# Films with (100) faces: electron affinity, minimum direct gap and ionisation energy

For 13 films with (100) faces we have calculated the electron affinity, minimum direct gap and ionisation energy with HSE06, using VASP 6.6.1, and the results are collected in the following table. A word on the structures: they were relaxed with PBEsol before the calculations reported here.

```
crystal	crystal structure	film	electron affinity (eV)	minimum direct gap (eV)	ionisation energy (eV)
Ge2Sb2Te5(100)	P-1	10.2 Å	4.3	0.788	4.75
ZnCd2SeS2(100)	Imm2	8.1 Å	3.7	2.825	6.56
BaTe3(100)	P-42_1m	4.0 Å	3.5	1.678	4.80
Cd3Te2Se(100)	I-4m2	6.7 Å	3.6	2.185	5.77
MgHg2Te2S(100)	Imm2	8.9 Å	4.4	1.378	5.77
ZnCd2Te3(100)	I-4m2	9.0 Å	3.3	2.348	5.70
TiO2(100)	Pbcn	9.1 Å	4.9	3.954	8.84
PdSeS(100)	Pca2_1	5.8 Å	4.5	1.590	6.02
LaTeF(100)	P4/nmm	8.5 Å	3.0	2.303	5.35
OsSbSe(100)	P2_1/c	11.7 Å	4.6	0.697	5.14
YVO4(100)	I4_1/amd	10.7 Å	4.1	4.522	8.35
BaBiBrO2(100)	I4mm	8.1 Å	2.6	3.037	5.54
TeO2(100)	P4_32_12	9.6 Å	2.6	3.935	6.48
```

Of all the crystals in the table, TiO2(100) has the highest ionisation energy, 8.84 eV, and Ge2Sb2Te5(100) the lowest, 4.75 eV. A higher ionisation energy mostly goes together with a larger minimum direct gap in this table, although some crystals depart from this.

PdSeS(100) is an exception: its ionisation energy is higher than that of BaBiBrO2(100) (6.02 eV against 5.54 eV), yet its minimum direct gap is smaller, 1.590 eV against 3.037 eV. If we separate the 4 crystals that contain oxygen from the rest, the mean ionisation energy is 7.30 eV in the first group and 5.54 eV in the second.